### Calculated defect formation energy, outward shift of the neighbours and maximum shift of a host atom for point defects in crystals that contain magnesium

Each row is one of 21 point defects in crystals that contain magnesium. The columns give the defect formation energy, outward shift of the neighbours and maximum shift of a host atom. These are calculated values, obtained with PBE in VASP.

| crystal | crystal structure | defect | defect formation energy (eV) | mean outward shift of neighbours (Å) | max. shift of a host atom (Å) |
|---|---|---|---|---|---|
| MgCd4Se5 | R3m | Se vacancy (site 3 of 5), cell of 29 atoms | 2.682 | -0.320 | 0.679 |
| MgBeO2 | P3m1 | Be-on-Mg antisite, cell of 36 atoms | -0.512 | -0.212 | 0.217 |
| Mg2CuAgSb2 | R3m | Ag vacancy, cell of 23 atoms | 0.092 | -0.192 | 0.349 |
| MgZnSe2 | P3m1 | Mg vacancy (site 2 of 3), cell of 35 atoms | 4.840 | -0.132 | 0.160 |
| SrMg2As2 | P-3m1 | As vacancy, −3% biaxial strain in the (0001) plane, cell of 29 atoms | 3.536 | -0.124 | 0.203 |
| MgZn4Cd3O8 | P3m1 | O vacancy (site 5 of 8), cell of 47 atoms | 3.246 | -0.120 | 0.500 |
| MgZnO2 | P3m1 | O vacancy (site 6 of 6), cell of 35 atoms | 4.258 | -0.118 | 0.181 |
| MgPb2Se2S | P-3m1 | S vacancy, cell of 23 atoms | 2.038 | -0.075 | 0.075 |
| MgGeSeS | R3m | S vacancy, cell of 27 atoms | 2.518 | -0.064 | 0.438 |
| MgPtO2 | R-3m | Pt-on-Mg antisite, cell of 28 atoms | 3.182 | -0.028 | 0.046 |
| Mg2SiGeO6 | R3 | O vacancy (site 1 of 2), cell of 39 atoms | 5.728 | -0.004 | 0.243 |
| MgHg2N2 | P-3m1 | N vacancy, cell of 34 atoms | -3.176 | 0.006 | 0.235 |
| MgZn3O4 | Pm-3m | Zn-on-Mg antisite, cell of 32 atoms | 2.932 | 0.024 | 0.024 |
| MgSnP2 | I-42d | P vacancy, cell of 31 atoms | 1.766 | 0.028 | 0.356 |
| MgZnCd2Te4 | Cm | Cd-on-Mg antisite, cell of 32 atoms | 0.813 | 0.041 | 0.049 |
| Mg4Si3SnN8 | C2 | Mg vacancy (site 3 of 3), cell of 31 atoms | 5.970 | 0.092 | 0.140 |
| MgGaInO4 | R3m | In-on-Ga antisite, cell of 28 atoms | 1.325 | 0.126 | 0.135 |
| Mg2ZnAsP | P3m1 | As-on-Zn antisite, cell of 30 atoms | 2.098 | 0.141 | 0.172 |
| Mg2Zn3CdO6 | P3m1 | Cd-on-Mg antisite (site 1 of 2), cell of 36 atoms | 3.323 | 0.199 | 0.252 |
| Mg3Cd3Te2SeS3 | P31m | Te-on-S antisite, cell of 36 atoms | 0.610 | 0.226 | 0.314 |
| MgAlGaO4 | Imma | Al vacancy, cell of 27 atoms | 11.619 | 0.252 | 0.278 |

The outward shift of the neighbours does not follow the maximum shift of a host atom in any clear way in these data. The largest outward shift of the neighbours belongs to the Al vacancy in MgAlGaO4 (0.252 Å). The smallest outward shift of the neighbours belongs to the Se vacancy in MgCd4Se5 (-0.320 Å). The defects listed have no charge. Their energies use the pure elements as the source and sink of atoms.